The rows hold 12 crystals that contain selenium. Their net spin moment per atom and density of states near the Fermi level are calculated values, obtained with LDA in CP2K.

```
crystal      structure  net moment per atom (μB)  DOS within 0.2 eV of the Fermi level (states/eV per atom)
VSbSe4            P2/m                      0.00                                                        0.5
NaTiSe2           R-3m                      0.00                                                        0.7
Cr2Se3             R-3                      0.00                                                        0.2
VMoSe2S2         P-6m2                      0.11                                                        0.4
Cr2TeSe           P4mm                      0.16                                                        0.8
V2Se3S            P3m1                      0.17                                                        0.8
FeHSe2            Cmcm                      0.26                                                        0.8
FeSe       zinc blende                      0.29                                                        0.8
MnNiSeS         Pmc2_1                      0.76                                                        0.4
MnHSe2            Cmcm                      0.90                                                        0.5
MnFeTeSe          Pmm2                      0.94                                                        0.5
MnCoSe    half-Heusler                      1.33                                                        0.5
```

No clear link between density of states near the Fermi level and net spin moment per atom appears here. Averaged over the 4 crystals that contain manganese, the net spin moment per atom is 0.98 μB. Over all other crystals it is 0.12 μB.